Elastic constant C44, longitudinal speed of sound, density and elastic constant C11 for a set of crystals of space group P6_3/mmc

The following table contains the elastic constant C44, longitudinal speed of sound, density and elastic constant C11 of 20 crystals of space group P6_3/mmc. All values are calculated, using PET-OMat-S in UPET 0.3.1.

```json
[
  {"crystal": "MgCuP", "C44 (GPa)": 14, "longitudinal speed of sound (km/s)": 5.44, "density (g/cm³)": 4.20, "C11 (GPa)": 175.9},
  {"crystal": "Zr2NbC", "C44 (GPa)": 21, "longitudinal speed of sound (km/s)": 4.99, "density (g/cm³)": 6.86, "C11 (GPa)": 190.8},
  {"crystal": "Ti3TaC2", "C44 (GPa)": 34, "longitudinal speed of sound (km/s)": 5.77, "density (g/cm³)": 7.40, "C11 (GPa)": 300.7},
  {"crystal": "Zr2VC", "C44 (GPa)": 35, "longitudinal speed of sound (km/s)": 5.35, "density (g/cm³)": 6.25, "C11 (GPa)": 204.1},
  {"crystal": "Zr2TaC", "C44 (GPa)": 38, "longitudinal speed of sound (km/s)": 4.94, "density (g/cm³)": 9.04, "C11 (GPa)": 248.3},
  {"crystal": "Zr2HfC", "C44 (GPa)": 42, "longitudinal speed of sound (km/s)": 4.77, "density (g/cm³)": 8.37, "C11 (GPa)": 227.0},
  {"crystal": "Sc2GaFe3", "C44 (GPa)": 46, "longitudinal speed of sound (km/s)": 5.27, "density (g/cm³)": 6.12, "C11 (GPa)": 185.5},
  {"crystal": "Nb2Co3Ni", "C44 (GPa)": 52, "longitudinal speed of sound (km/s)": 5.71, "density (g/cm³)": 9.13, "C11 (GPa)": 336.5},
  {"crystal": "Co3Ag", "C44 (GPa)": 57, "longitudinal speed of sound (km/s)": 4.57, "density (g/cm³)": 9.29, "C11 (GPa)": 169.0},
  {"crystal": "CeAl3NiPd", "C44 (GPa)": 73, "longitudinal speed of sound (km/s)": 5.58, "density (g/cm³)": 6.19, "C11 (GPa)": 174.8},
  {"crystal": "Nb2Al3Pt", "C44 (GPa)": 94, "longitudinal speed of sound (km/s)": 5.98, "density (g/cm³)": 8.06, "C11 (GPa)": 285.2},
  {"crystal": "Hf4AlN3", "C44 (GPa)": 127, "longitudinal speed of sound (km/s)": 5.41, "density (g/cm³)": 11.81, "C11 (GPa)": 344.5},
  {"crystal": "ScMoC2", "C44 (GPa)": 134, "longitudinal speed of sound (km/s)": 8.14, "density (g/cm³)": 6.16, "C11 (GPa)": 433.5},
  {"crystal": "Nb2AlN", "C44 (GPa)": 136, "longitudinal speed of sound (km/s)": 6.61, "density (g/cm³)": 6.60, "C11 (GPa)": 237.6},
  {"crystal": "Ti4SiN3", "C44 (GPa)": 155, "longitudinal speed of sound (km/s)": 8.90, "density (g/cm³)": 4.94, "C11 (GPa)": 368.7},
  {"crystal": "MgWN2", "C44 (GPa)": 159, "longitudinal speed of sound (km/s)": 7.20, "density (g/cm³)": 9.92, "C11 (GPa)": 592.5},
  {"crystal": "MgCrN2", "C44 (GPa)": 176, "longitudinal speed of sound (km/s)": 9.85, "density (g/cm³)": 5.02, "C11 (GPa)": 514.8},
  {"crystal": "CrMoN2", "C44 (GPa)": 193, "longitudinal speed of sound (km/s)": 8.61, "density (g/cm³)": 8.06, "C11 (GPa)": 538.0},
  {"crystal": "VWN2", "C44 (GPa)": 269, "longitudinal speed of sound (km/s)": 7.77, "density (g/cm³)": 11.57, "C11 (GPa)": 650.9},
  {"crystal": "CrMoC2", "C44 (GPa)": 280, "longitudinal speed of sound (km/s)": 9.36, "density (g/cm³)": 7.61, "C11 (GPa)": 583.7}
]
```

Of the crystals in the table, MgCrN2 has the highest longitudinal speed of sound (9.85 km/s) and Co3Ag the lowest (4.57 km/s). There is a general tendency for the elastic constant C11 to be higher in crystals whose longitudinal speed of sound is higher.

CeAl3NiPd and Zr2TaC run against this tendency. CeAl3NiPd has the higher longitudinal speed of sound of the two (5.58 km/s against 4.94 km/s), yet its elastic constant C11 is lower (174.8 GPa against 248.3 GPa). The same departure is seen for Nb2AlN relative to Hf4AlN3. Although Nb2AlN has the higher longitudinal speed of sound (6.61 km/s against 5.41 km/s for Hf4AlN3), its elastic constant C11, 237.6 GPa, is lower than that of Hf4AlN3, which is 344.5 GPa. Of the crystals in the table, 3 contain chromium. Their mean longitudinal speed of sound is 9.27 km/s, while that of the other crystals is 6.02 km/s.